**Calculated mean nearest-neighbour distance, density and formation energy of crystals that contain tantalum**

The table lists the mean nearest-neighbour distance, density and formation energy of 10 crystals that contain tantalum, calculated with TPSS in VASP. Unlike the other columns, the mean atomic mass is not calculated but taken from the formula.

| crystal | structure | mean nearest-neighbour distance (Å) | density (g/cm³) | mean atomic mass (u) | formation energy (eV/atom) |
|---|---|---|---|---|---|
| NaLiTa2O6 | Cmmm | 2.081 | 6.8 | 48.8 | -2.63 |
| Mg4Ta2S9 | P-3c1 | 2.445 | 4.1 | 49.8 | -1.18 |
| YScTa2O8 | P2 | 1.978 | 7.0 | 52.0 | -3.24 |
| Ti3TaSi4 | Pmmm | 2.595 | 6.2 | 54.6 | -0.51 |
| Ba2TaGaO6 | P4/mmm | 2.151 | 7.7 | 62.1 | -2.78 |
| TaCu3S4 | P-43m | 2.340 | 4.9 | 62.5 | -0.54 |
| Ba2TaAsO6 | Fm-3m | 2.206 | 7.2 | 62.7 | -2.53 |
| TaS | NiAs type | 2.525 | 11.5 | 106.5 | -0.70 |
| TaMo3 | Pm-3n | 2.621 | 11.8 | 117.2 | 0.09 |
| TiTaIrMo | F-43m | 2.731 | 13.7 | 129.2 | -0.58 |

- There is a tendency for the mean nearest-neighbour distance to be larger in crystals whose formation energy is higher.
- This does not hold for Ti3TaSi4 and TiTaIrMo: Ti3TaSi4 has the higher formation energy of the two, -0.51 eV/atom compared with -0.58 eV/atom, while its mean nearest-neighbour distance of 2.595 Å is smaller than the 2.731 Å of TiTaIrMo.
- The same kind of exception occurs for TaCu3S4 and TaS. Although TaCu3S4 has the higher formation energy of the two (-0.54 eV/atom against -0.70 eV/atom), its mean nearest-neighbour distance is smaller: 2.340 Å against 2.525 Å.
- Of the crystals in the table, 4 contain oxygen. Their mean formation energy is -2.79 eV/atom, while that of the others is -0.57 eV/atom.